This table holds calculated values of volume per atom, density and formation energy for 16 crystals of space group Pm that contain nitrogen. The calculations used PBEsol and were run in VASP. The mean atomic mass listed here is derived from the formula rather than calculated.

```json
[
  {"crystal": "ZrHf3C2N2", "volume per atom (Å³)": 11.91, "density (g/cm³)": 11.82, "formation energy (eV/atom)": -1.5468, "mean atomic mass (u)": 84.8},
  {"crystal": "ZrHf2CN2", "volume per atom (Å³)": 11.79, "density (g/cm³)": 11.46, "formation energy (eV/atom)": -1.6882, "mean atomic mass (u)": 81.4},
  {"crystal": "TaNbN2", "volume per atom (Å³)": 11.25, "density (g/cm³)": 11.14, "formation energy (eV/atom)": -1.3693, "mean atomic mass (u)": 75.5},
  {"crystal": "Zr2Hf4C5N", "volume per atom (Å³)": 12.25, "density (g/cm³)": 10.96, "formation energy (eV/atom)": -1.1959, "mean atomic mass (u)": 80.9},
  {"crystal": "HfTiMo2N2", "volume per atom (Å³)": 12.48, "density (g/cm³)": 9.90, "formation energy (eV/atom)": -1.0258, "mean atomic mass (u)": 74.4},
  {"crystal": "Zr2HfMoC2N2", "volume per atom (Å³)": 12.05, "density (g/cm³)": 8.76, "formation energy (eV/atom)": -0.7830, "mean atomic mass (u)": 63.6},
  {"crystal": "TaNb2V3N6", "volume per atom (Å³)": 9.58, "density (g/cm³)": 8.72, "formation energy (eV/atom)": -1.3348, "mean atomic mass (u)": 50.3},
  {"crystal": "Zr3HfNb2C3N3", "volume per atom (Å³)": 11.64, "density (g/cm³)": 8.51, "formation energy (eV/atom)": -1.3668, "mean atomic mass (u)": 59.7},
  {"crystal": "Ti4Ru2C3N3", "volume per atom (Å³)": 9.72, "density (g/cm³)": 6.71, "formation energy (eV/atom)": -0.7132, "mean atomic mass (u)": 39.3},
  {"crystal": "HfGe2N4", "volume per atom (Å³)": 13.60, "density (g/cm³)": 6.62, "formation energy (eV/atom)": -0.5989, "mean atomic mass (u)": 54.3},
  {"crystal": "Ga3In3As4N2", "volume per atom (Å³)": 20.63, "density (g/cm³)": 5.91, "formation energy (eV/atom)": -0.0947, "mean atomic mass (u)": 73.4},
  {"crystal": "YSc4Al2InN8", "volume per atom (Å³)": 11.10, "density (g/cm³)": 5.14, "formation energy (eV/atom)": -1.4832, "mean atomic mass (u)": 34.3},
  {"crystal": "Al2In2PN3", "volume per atom (Å³)": 14.93, "density (g/cm³)": 4.96, "formation energy (eV/atom)": -0.3565, "mean atomic mass (u)": 44.6},
  {"crystal": "Al2Ga4As5N", "volume per atom (Å³)": 20.26, "density (g/cm³)": 4.93, "formation energy (eV/atom)": -0.3377, "mean atomic mass (u)": 60.1},
  {"crystal": "YSc4Al3N8", "volume per atom (Å³)": 10.59, "density (g/cm³)": 4.53, "formation energy (eV/atom)": -1.6493, "mean atomic mass (u)": 28.9},
  {"crystal": "Rb2S3N2O3", "volume per atom (Å³)": 21.79, "density (g/cm³)": 2.61, "formation energy (eV/atom)": -0.5390, "mean atomic mass (u)": 34.3}
]
```

The volume per atom and the formation energy tend to move together. Where the volume per atom is larger, the formation energy is mostly higher too. ZrHf3C2N2 and Ti4Ru2C3N3 go against this tendency. ZrHf3C2N2 has the larger volume per atom (11.91 Å³ against 9.72 Å³), yet its formation energy, −1.5468 eV/atom, is lower than that of Ti4Ru2C3N3, −0.7132 eV/atom.

ZrHf2CN2 and TaNb2V3N6 do not follow the tendency either. ZrHf2CN2 reaches the larger volume per atom of the two (11.79 Å³ against 9.58 Å³), yet its formation energy (−1.6882 eV/atom) is lower than that of TaNb2V3N6 (−1.3348 eV/atom). No crystal in the table exceeds the volume per atom of Rb2S3N2O3, and none falls below that of TaNb2V3N6. A similar volume per atom does not guarantee a similar formation energy. ZrHf3C2N2 and Zr2HfMoC2N2 have volumes per atom of 11.91 Å³ and 12.05 Å³ but formation energies of −1.5468 eV/atom and −0.7830 eV/atom.